For 6 crystals that contain silicon, the formation energy, minimum optical phonon frequency and volume per atom given below were calculated with LDA in GPAW.

```
crystal	structure	formation energy (eV/atom)	min. optical phonon at Γ (cm⁻¹)	volume per atom (Å³)
WSiGe	I4mm	-0.2090	187	13.9
ZnSiN2	R3m	-0.7958	169	10.1
W2MoSi6	C222	-0.4269	158	13.1
YSi2	P6/mmm	-0.6267	134	18.2
SiGe3	R3m	0.0128	66	21.6
Si6SnPb	P-42m	0.1937	55	23.2
```

Crystals with a higher formation energy tend to have a larger volume per atom as well. The trend does not hold for WSiGe relative to YSi2. The formation energy is higher for WSiGe (-0.2090 eV/atom) than for YSi2 (-0.6267 eV/atom), while the volume per atom is smaller for WSiGe (13.9 Å³) than for YSi2 (18.2 Å³).